# Calculated formation energy, volume per atom, density and density of states near the Fermi level of crystals of space group P3m1

For 11 crystals of space group P3m1, the formation energy, volume per atom, density and density of states near the Fermi level were calculated with PBEsol, using VASP, and are collected in the following table.

```
crystal      formation energy (eV/atom)  volume per atom (Å³)  density (g/cm³)  DOS within 0.2 eV of the Fermi level (states/eV per atom)
Si5GeSn2                         0.1422                 23.25            4.021                                                      0.219
Si4GeSnC4                        0.2326                 13.06            4.473                                                      0.159
MnZnCd2O4                       -1.1650                 14.24            5.962                                                      0.088
TiSnSe                          -0.6074                 20.34            6.683                                                      0.595
CrNiTeS                         -0.2165                 16.02            7.005                                                      0.584
Ta4Ge2SnC3                       0.3379                 16.84           10.093                                                      0.500
In2NiAgAu                       -0.0678                 18.57           10.611                                                      0.476
CuAuBiSb                        -0.0175                 21.90           11.209                                                      0.389
CoNi2Pt3Si3                     -0.3830                 13.89           11.234                                                      0.453
NbW                              0.3615                 17.00           13.518                                                      0.835
TaW                              0.3368                 17.08           17.731                                                      0.848
```

In this table, the density of states near the Fermi level does not follow the volume per atom in any clear way. The volume per atom ranges from 13.06 Å³ for Si4GeSnC4 to 23.25 Å³ for Si5GeSn2. Similar values of volume per atom, 16.84 Å³ for Ta4Ge2SnC3 and 17.00 Å³ for NbW, go here with clearly different densities of states near the Fermi level: 0.500 states/eV per atom and 0.835 states/eV per atom.